# Crystals with the wurtzite structure and their mean nearest-neighbour distance, lattice parameter c and band gap

Below you'll find mean nearest-neighbour distance, lattice parameter c and band gap for 12 crystals with the wurtzite structure. These are calculated values. I used VASP 6.6.1 with r2SCAN+D3(BJ).

```
crystal,mean nearest-neighbour distance (Å),c (Å),band gap (eV)
YCl,2.70,9.3228,0.000
CdTe,2.82,7.5613,1.253
LiBr,2.51,6.6263,5.719
HgBr,2.78,9.4646,0.000
InP,2.54,6.8124,1.189
MgTe,2.78,7.4063,3.249
HgI,2.95,9.8489,0.000
BeS,2.10,5.6371,4.052
InAs,2.63,7.0501,0.210
LuS,2.56,7.5339,0.000
ZnS,2.32,6.2119,2.863
GeC,1.98,5.3090,2.693
```

- Crystals with a larger mean nearest-neighbour distance mostly have a larger lattice parameter c as well. It's a tendency, not a rule.
- HgBr and CdTe are a counterexample. With 2.82 Å against 2.78 Å, CdTe has the larger mean nearest-neighbour distance. But its lattice parameter c is smaller: 7.5613 Å, against 9.4646 Å for HgBr.
- For lattice parameter c, HgI is at the top with 9.8489 Å. GeC is at the bottom with 5.3090 Å.